# Densities of states near the Fermi level of crystals that contain lead

This table gathers calculated densities of states near the Fermi level for 12 crystals that contain lead. The calculations were done in PySCF with PBE. The calculations start from structures that had already been relaxed with PBEsol. Unlike the other columns, the mean atomic mass is not calculated here but taken from the formula.

| crystal | mean atomic mass (u) | DOS within 0.2 eV of the Fermi level (states/eV per atom) |
|---|---|---|
| SiPbAs2 (R3m) | 96.28 | 0.436 |
| GePb5 (P3m1) | 184.77 | 0.242 |
| GeSnPb2 (P-6m2) | 151.44 | 0.475 |
| GePb (wurtzite) | 139.91 | 0.121 |
| Fe4Si3Pb (R3) | 64.35 | 0.785 |
| SiPbBi2 (R3m) | 163.31 | 0.405 |
| SiPbSb2 (R3m) | 119.70 | 0.401 |
| SiPb (zinc blende) | 117.64 | 0.064 |
| Ge7Pb (P3m1) | 89.45 | 0.124 |
| CdPbS2 (P4/mmm) | 95.93 | 0.127 |
| GePb (zinc blende) | 139.91 | 0.144 |
| Rh4PbAs (R-3m) | 115.63 | 0.634 |

In this table the mean atomic mass and the density of states near the Fermi level are not related in any clear way. The series SiPbAs2 0.436 states/eV per atom, SiPbSb2 0.401 states/eV per atom, SiPbBi2 0.405 states/eV per atom swaps one element for the next one down its group, and the density of states near the Fermi level goes up at some steps and down at others. The highest density of states near the Fermi level belongs to Fe4Si3Pb (0.785 states/eV per atom). The lowest density of states near the Fermi level belongs to SiPb (0.064 states/eV per atom). SiPb (117.64 u) and Rh4PbAs (115.63 u) match closely in mean atomic mass. In density of states near the Fermi level they are clearly apart, with 0.064 states/eV per atom and 0.634 states/eV per atom.